## Results for crystals of three elements: density of states near the Fermi level and Fermi velocity

Below are 6 crystals of three elements. Their density of states near the Fermi level and Fermi velocity come from PW91 calculations run in GPAW 26.7.0. Structural relaxation was done first, with PBE, and the calculations here were run on the resulting structures. Mean atomic masses are given for comparison. They follow from the formula and are not an output of the calculations.

```
crystal     structure  DOS within 0.2 eV of the Fermi level (states/eV per atom)  mean Fermi velocity (×10⁵ m/s)  mean atomic mass (u)
ZrHfZn2          P4mm                                                        0.7                            3.70                   100
Co2PCl          P-4m2                                                        1.2                            1.61                    46
KInPt    half-Heusler                                                        0.5                            4.54                   116
TaNbRu2          Pmmm                                                        1.1                            3.98                   119
Ba2InBi          Amm2                                                        0.6                            3.11                   150
NbAlRu2        P4/mmm                                                        0.3                            4.08                    81
```

The Fermi velocity ranges from 1.61 ×10⁵ m/s for Co2PCl up to 4.54 ×10⁵ m/s for KInPt. As a tendency, the crystals with the higher densities of states near the Fermi level are those with the lower Fermi velocities, with some exceptions. One case against the tendency: TaNbRu2 has a density of states near the Fermi level of 1.1 states/eV per atom and Ba2InBi one of 0.6 states/eV per atom, but the Fermi velocity of TaNbRu2 (3.98 ×10⁵ m/s) is higher than that of Ba2InBi (3.11 ×10⁵ m/s).